### Mean nearest-neighbour distance, minimum direct gap and formation energy for crystals of three elements

This table collects 12 crystals of three elements together with their mean nearest-neighbour distance, minimum direct gap and formation energy. The values come from calculations with PBE, run in SIESTA.

| crystal | mean nearest-neighbour distance (Å) | minimum direct gap (eV) | formation energy (eV/atom) |
|---|---|---|---|
| Al4Sb3As (P3m1) | 2.6248 | 0.290 | −0.233 |
| SrZrO3 (I4/mcm) | 2.2125 | 3.642 | −3.385 |
| KMoS2 (P-1) | 2.5783 | 0.853 | −0.981 |
| AlHO2 (Pnma) | 1.3771 | 5.750 | −2.333 |
| Li2PdH4 (I4/mmm) | 1.8196 | 2.041 | −0.356 |
| Al5Sb4P (R3m) | 2.6084 | 0.255 | −0.225 |
| YGa2N3 (Cm) | 2.0216 | 1.125 | −0.831 |
| GaB3As4 (R3m) | 2.1410 | 0.535 | 0.054 |
| Na2SeO (P-6m2) | 2.4090 | 0.215 | −0.872 |
| GaAlN2 (P-6m2) | 1.9271 | 1.643 | −0.846 |
| Ge5SnN8 (Pm) | 1.8858 | 1.065 | 0.051 |
| Sc2ZrO5 (Cmc2_1) | 2.0516 | 4.399 | −3.588 |

As a general tendency, the mean nearest-neighbour distance is smaller where the minimum direct gap is larger. Here is one case that does not fit: the minimum direct gap is 3.642 eV for SrZrO3 and 1.065 eV for Ge5SnN8, while the mean nearest-neighbour distance is 2.2125 Å for SrZrO3 and 1.8858 Å for Ge5SnN8, so SrZrO3 has the larger mean nearest-neighbour distance of the two. Of all the crystals in the table, Al4Sb3As has the largest mean nearest-neighbour distance, 2.6248 Å, and AlHO2 has the smallest, 1.3771 Å.